# Maximum shift of a host atom, outward shift of the neighbours and density of states near the Fermi level of point defects in crystals that contain niobium: calculated values

For 13 point defects in crystals that contain niobium, the maximum shift of a host atom, outward shift of the neighbours and density of states near the Fermi level were calculated with r2SCAN+rVV10, using the unnamed plane-wave code, and are listed below.

```
crystal    crystal structure                                                                        defect  max. shift of a host atom (Å)  mean outward shift of neighbours (Å)  DOS within 0.4 eV of the Fermi level (states/eV per atom)
TiNbAl6                 C2/m                    Al vacancy (next to 8 Al, 1 Nb and 3 Ti), cell of 23 atoms                           0.10                                 -0.03                                                        0.4
NbCuPd6               P4/mmm                   Cu-on-Pd antisite (next to 4 Cu and 8 Pd), cell of 32 atoms                           0.03                                 -0.02                                                        0.6
Nb2AsC              P6_3/mmc                                                  Nb vacancy, cell of 31 atoms                           0.09                                 -0.02                                                        0.3
NbMoN2                 P-6m2                                           Mo-on-Nb antisite, cell of 36 atoms                           0.01                                 -0.01                                                        0.4
Hf2TaNbC4               C2/m                                    Hf vacancy (site 3 of 3), cell of 31 atoms                           0.08                                  0.06                                                        0.2
NbWSe3S                 Pmm2                            W vacancy (next to 2 S and 4 Se), cell of 23 atoms                           0.23                                  0.07                                                        0.4
Hf5NbC6                P-3m1                                     C vacancy (site 1 of 3), cell of 47 atoms                           0.08                                  0.07                                                        0.2
Hf3NbC4                 R-3m                                    Hf vacancy (site 2 of 2), cell of 31 atoms                           0.09                                  0.09                                                        0.3
NbW2MoS8               P-6m2                                             S-on-W antisite, cell of 36 atoms                           0.18                                  0.10                                                        0.3
NbWSe4                 P-6m2  Se-on-W antisite, −2.4% biaxial strain in the (0001) plane, cell of 24 atoms                           0.16                                  0.10                                                        0.5
NbMoS4                 P-6m2                                    S vacancy (next to 3 Nb), cell of 23 atoms                           0.33                                  0.14                                                        0.2
NbFeF6                 Fm-3m                                                  Nb vacancy, cell of 31 atoms                           0.24                                  0.24                                                        0.2
Nb2Si3C5                Imm2                                    Si vacancy (site 2 of 2), cell of 29 atoms                           0.31                                  0.30                                                        0.3
```

In the table, the maximum shift of a host atom of the S vacancy in NbMoS4 (0.33 Å) is the largest, and that of the Mo-on-Nb antisite in NbMoN2 (0.01 Å) the smallest. The outward shift of the neighbours and the maximum shift of a host atom tend to rise together: where the outward shift of the neighbours is larger, the maximum shift of a host atom is mostly larger as well.

The tendency does not hold for the Hf vacancy in Hf2TaNbC4 compared with the Al vacancy in TiNbAl6. Although the outward shift of the neighbours of the Hf vacancy in Hf2TaNbC4 is larger, at 0.06 Å against -0.03 Å, its maximum shift of a host atom of 0.08 Å is smaller than the 0.10 Å of the Al vacancy in TiNbAl6. The C vacancy in Hf5NbC6 and the Nb vacancy in Nb2AsC form another exception. Of the two, the C vacancy in Hf5NbC6 has the larger outward shift of the neighbours, 0.07 Å against -0.02 Å, but its maximum shift of a host atom of 0.08 Å is smaller than the 0.09 Å of the Nb vacancy in Nb2AsC. The 3 crystals that contain sulfur have a mean maximum shift of a host atom of 0.25 Å, the others a mean of 0.12 Å.